Crystals of space group Pm that contain bromine: band gap, formation energy and lattice parameter a

For 7 crystals of space group Pm that contain bromine we calculated the band gap, formation energy and lattice parameter a with PBE+D3(BJ) in the unnamed plane-wave code, and the table collects those values. The mean atomic mass column is just worked out from the formula of each crystal. So a word of caution: whether every crystal here can be made is not something these calculations show, and a few are known only on paper.

| crystal | band gap (eV) | formation energy (eV/atom) | mean atomic mass (u) | a (Å) |
|---|---|---|---|---|
| As4Se2S2Br3Cl | 1.17 | -0.4154 | 66.41 | 8.041 |
| Sb2Br3Cl3 | 2.90 | -0.8451 | 73.70 | 6.590 |
| Ti2Br3Cl3 | 0.00 | -1.5859 | 55.22 | 6.457 |
| Ru2Br3Cl3 | 0.00 | -0.5772 | 68.53 | 6.296 |
| Cd2Bi2BrClO4 | 2.79 | -1.2383 | 82.21 | 6.258 |
| Ir2Br3Cl3 | 1.19 | -0.4534 | 91.31 | 6.207 |
| VBiP2Br2 | 0.00 | -0.2587 | 80.28 | 5.758 |

Among these crystals, As4Se2S2Br3Cl has the largest lattice parameter a, 8.041 Å, while VBiP2Br2 has the smallest, 5.758 Å. Now compare lattice parameter a with mean atomic mass: crystals with a larger lattice parameter a mostly have a lower mean atomic mass.

If you compare As4Se2S2Br3Cl with Ti2Br3Cl3, it goes against the trend. As4Se2S2Br3Cl has the larger lattice parameter a (8.041 Å against 6.457 Å), and still its mean atomic mass (66.41 u) is higher than that of Ti2Br3Cl3 (55.22 u). Compare Ru2Br3Cl3 and Ir2Br3Cl3. Their lattice parameter a is nearly the same, 6.296 Å and 6.207 Å, but their mean atomic mass differs clearly, 68.53 u against 91.31 u.